Crystals that contain silver: volume per atom, bulk modulus and longitudinal speed of sound

The table below lists the volume per atom, bulk modulus and longitudinal speed of sound of 10 crystals that contain silver, calculated with PBEsol in VASP 6.6.1.

```
crystal                volume per atom (Å³)  bulk modulus (GPa)  longitudinal speed of sound (km/s)
AgPtMo2 (Pmm2)                       15.240              250.61                               5.335
TaAg2Pt2 (Cm)                        15.847              207.98                               4.377
AlCuAgPt (Pmmm)                      14.181              170.57                               4.545
TiAlAg (I4mm)                        15.927              122.08                               5.685
ZrAg (P4/mmm)                        18.932              115.07                               4.331
ZnAg6Sn (Pmm2)                       17.062              107.11                               3.772
InAg3 (Pmm2)                         17.806              102.19                               3.631
AlAgTeSe (I2_12_12_1)                26.908               53.83                               3.820
AlAgTe2 (Amm2)                       30.341               46.80                               3.447
ZnAgPS4 (I-4)                        21.368               40.77                               4.175
```

In general, where the volume per atom is larger, the bulk modulus is lower, with some exceptions. AgPtMo2 and AlCuAgPt go against this: AgPtMo2 has a volume per atom of 15.240 Å³ and AlCuAgPt one of 14.181 Å³, but the bulk modulus is 250.61 GPa for AgPtMo2 and 170.57 GPa for AlCuAgPt, so that of AgPtMo2 is higher. AgPtMo2 has the highest bulk modulus in the table, at 250.61 GPa, and ZnAgPS4 the lowest, at 40.77 GPa. The 3 crystals that contain platinum have a mean bulk modulus of 209.72 GPa, the others one of 83.98 GPa.

Not every crystal here has necessarily been made. Calculations like these cannot tell which ones can be, and some exist only on paper.